**Calculated density and volume per atom of crystals that contain lithium**

The table lists the density and volume per atom of 9 crystals that contain lithium, as calculated with PBE in VASP. Values of mean atomic mass are taken from the formula and were not calculated.

| crystal | structure | density (g/cm³) | mean atomic mass (u) | volume per atom (Å³) |
|---|---|---|---|---|
| LiAgAs | P4/nmm | 5.7 | 63.2 | 18.32 |
| LiTaBr4 | P6/mmm | 5.7 | 84.6 | 24.64 |
| LiP4Te3 | Pm-3m | 5.1 | 64.2 | 21.02 |
| LiAg2Si2 | I4/mmm | 5.0 | 55.8 | 18.70 |
| Li3Se2 | R-3m | 3.0 | 35.8 | 19.92 |
| LiSc3 | P-6m2 | 2.5 | 35.5 | 23.73 |
| NaLiB2 | P-6m2 | 1.6 | 12.9 | 13.29 |
| SrLi3 | Pmmm | 1.6 | 27.1 | 28.25 |
| Li3B | P6_3/mmc | 1.1 | 7.9 | 11.86 |

Where the mean atomic mass is higher, the density is usually higher too. Not all crystals follow this pattern. For LiP4Te3, the mean atomic mass is 64.2 u and thus higher than the 63.2 u of LiAgAs, while the density of LiP4Te3 (5.1 g/cm³) is lower than that of LiAgAs (5.7 g/cm³). The heavier atoms of LiP4Te3 are outweighed by the room they take up, with a volume per atom of 21.02 Å³ against 18.32 Å³ for LiAgAs. As density is mean atomic mass over volume per atom, LiP4Te3 is the less dense of the two.